Results for crystals that contain oxygen: density, minimum optical phonon frequency and shear modulus

This section reports calculated values of the density, minimum optical phonon frequency and shear modulus for 11 crystals that contain oxygen. All calculations were carried out in LAMMPS 22 Jul 2025 at the rigid-ion Morse level.

| crystal | structure | density (g/cm³) | min. optical phonon at Γ (cm⁻¹) | shear modulus (GPa) |
|---|---|---|---|---|
| MgZnO2 | Cmmm | 4.081 | 62 | 22.38 |
| Ba3ZrSn2O9 | P4/mmm | 6.846 | 82 | 97.13 |
| Sr2Li2Mg2O5 | P-3m1 | 4.115 | 91 | 46.81 |
| SrZrO3 | cubic perovskite | 5.238 | 93 | 100.93 |
| MgTiO3 | C2/c | 3.331 | 116 | 40.81 |
| ZrMn2GeO6 | R3 | 5.494 | 125 | 96.77 |
| Al2O3 | C2/m | 3.791 | 180 | 94.02 |
| ZrGeO4 | P-42_1m | 5.705 | 186 | 140.24 |
| Mg2ScAl3O8 | R-3m | 3.554 | 191 | 78.77 |
| Mg2ZrTiO6 | R3 | 4.193 | 207 | 70.96 |
| CrFeO3 | R32 | 5.353 | 223 | 113.97 |

Ordering the crystals by density shows that the shear modulus mostly follows. Those with a higher density usually have a higher shear modulus. The trend does not hold for all pairs. The density of MgZnO2 is higher than that of Mg2ScAl3O8 (4.081 g/cm³ against 3.554 g/cm³), but its shear modulus is lower (22.38 GPa against 78.77 GPa). For the rest of the table the mean density is 5.404 g/cm³, whereas for the 5 crystals that contain magnesium it is 3.855 g/cm³.

It should be kept in mind that not every crystal considered here is known to be synthesisable. Some exist only as calculated structures.